**Crystals that contain molybdenum and their formation energy, density and mean nearest-neighbour distance**

Below are 18 crystals that contain molybdenum with their formation energy, density and mean nearest-neighbour distance. The values come from calculations with PBE+D3(BJ), run in VASP.

| crystal | structure | formation energy (eV/atom) | density (g/cm³) | mean nearest-neighbour distance (Å) |
|---|---|---|---|---|
| Nb2WMoS8 | P3m1 | -1.06 | 5.553 | 2.433 |
| NbWMo2S8 | Pmm2 | -1.03 | 5.715 | 2.409 |
| TiVWMoS8 | Pmm2 | -1.01 | 5.085 | 2.377 |
| WMo3SeS7 | P3m1 | -0.95 | 6.098 | 2.412 |
| ReWMo2S8 | Cm | -0.84 | 6.576 | 2.394 |
| ReW2MoSeS7 | Pm | -0.78 | 7.512 | 2.407 |
| Ta2NbMoSe8 | Imm2 | -0.77 | 7.827 | 2.571 |
| Mo4Se7S | Pm | -0.72 | 6.897 | 2.495 |
| NbMo3Se8 | Imm2 | -0.72 | 7.017 | 2.538 |
| TaMo3Se8 | P-6m2 | -0.70 | 7.565 | 2.545 |
| NbWMo2Se8 | Imm2 | -0.69 | 7.598 | 2.538 |
| Ta2Mo2TeSe7 | Pm | -0.66 | 8.096 | 2.573 |
| WMoSe4 | Pmma | -0.62 | 8.320 | 2.531 |
| TaReMo2Te4S4 | Pm | -0.58 | 8.110 | 2.504 |
| MoN | P6_3mc | -0.54 | 9.210 | 2.138 |
| MoSnSe2S2 | P-6m2 | -0.42 | 5.837 | 2.568 |
| Mo3SnSe8 | Imm2 | -0.41 | 6.775 | 2.554 |
| WMoTe4 | C2/m | -0.17 | 9.036 | 2.718 |

Crystals with a higher density mostly have a higher formation energy. One exception is Ta2NbMoSe8. It has a higher density than MoSnSe2S2 (7.827 g/cm³ against 5.837 g/cm³), but a lower formation energy (-0.77 eV/atom against -0.42 eV/atom). A further exception is NbWMo2Se8 compared with Mo3SnSe8. The density of NbWMo2Se8 is higher, 7.598 g/cm³ compared with 6.775 g/cm³. Yet its formation energy, -0.69 eV/atom, is lower than the -0.41 eV/atom of Mo3SnSe8. The 3 crystals that contain tellurium have a mean formation energy of -0.47 eV/atom. The others have a mean of -0.75 eV/atom.